Here we collect the band gap and ionisation energy of 10 films that contain magnesium. Every value was calculated with LDA, using SIESTA. Before these calculations, all structures were relaxed with PBEsol.

| crystal | crystal structure | film | band gap (eV) | ionisation energy (eV) |
|---|---|---|---|---|
| MgTe(11-20) | wurtzite | 9.1 Å | 2.768 | 6.109 |
| MgSiO3(001) | C2/m | 16.5 Å | 2.700 | 6.277 |
| MgZnO2(100) | Pmmn | 7.5 Å | 0.680 | 4.696 |
| Mg2Zn3CdO6(10-10) | P31m | 5.0 Å | 1.931 | 5.836 |
| MgZnCd2O4(11-20) | P3m1 | 6.8 Å | 1.032 | 5.786 |
| MgF2(110) | rutile | 9.8 Å | 5.659 | 8.966 |
| MgCdF4(100) | Cmmm | 7.0 Å | 3.662 | 8.656 |
| MgGeO3(0001) | R-3 | 18.3 Å | 3.731 | 5.967 |
| Sr2MgWO6(100) | I4/m | 11.1 Å | 1.717 | 5.427 |
| Mg5ZnO6(010) | Cmmm | 6.3 Å | 2.628 | 4.673 |

A larger band gap mostly goes with a higher ionisation energy here, although the trend is not strict. Mg5ZnO6(010) goes against this: its band gap is larger than that of MgZnCd2O4(11-20) (2.628 eV against 1.032 eV), yet its ionisation energy is lower (4.673 eV against 5.786 eV). With band gap values of 3.662 eV and 3.731 eV, MgCdF4(100) and MgGeO3(0001) are hard to tell apart, but their ionisation energy of 8.656 eV and 5.967 eV sets them clearly apart.